Crystals of space group Imm2 that contain sulfur: density, volume per atom and formation energy

This memo covers 10 crystals of space group Imm2 that contain sulfur. For each, density, volume per atom and formation energy were calculated with PET-MAD-S 1.6, using UPET 0.3.1.

```
crystal,density (g/cm³),volume per atom (Å³),formation energy (eV/atom)
GaBiTeS2,4.652,33.583,-0.3858
Pb5Te2Se2S,7.866,31.269,-0.5932
GaSbTeS2,4.083,31.169,-0.2498
Hg3Se2S,7.680,28.533,-0.2452
ScGeBiTe2S2,5.414,28.298,-0.6631
Cd3Se2S,5.285,27.613,-0.7828
Mg3TeSeS,3.161,27.279,-1.3810
ZnCd2SeS2,4.925,24.351,-0.8563
Zn3Se2S,4.939,21.638,-0.9173
Ti2SeS,5.364,16.003,-1.4677
```

In most cases, a higher formation energy goes with a larger volume per atom. Hg3Se2S and GaBiTeS2 do not fit. With -0.2452 eV/atom against -0.3858 eV/atom, Hg3Se2S has the higher formation energy. Its volume per atom, 28.533 Å³, is nonetheless smaller than that of GaBiTeS2, 33.583 Å³. The 5 crystals that contain tellurium have a mean volume per atom of 30.320 Å³. The others average 23.628 Å³.